For 6 crystals with the cubic Laves structure, the shear modulus, lattice parameter a and density of states near the Fermi level given below were calculated with LDA, using SIESTA.

```
crystal  shear modulus (GPa)  a (Å)  DOS within 0.2 eV of the Fermi level (states/eV per atom)
NaAu2                     35  7.758                                                        0.2
NaCu2                     45  6.994                                                        0.3
NaAg2                     32  7.749                                                        0.3
Li2Y                      10  8.060                                                        0.9
CaLi2                      8  8.456                                                        0.9
TiZn2                     93  6.939                                                        0.9
```

In general, the shear modulus is lower where the lattice parameter a is larger. NaAu2 and NaAg2 are one exception. NaAu2 has the larger lattice parameter a of the two, 7.758 Å compared with 7.749 Å, while its shear modulus, 35 GPa, is higher than that of NaAg2, 32 GPa.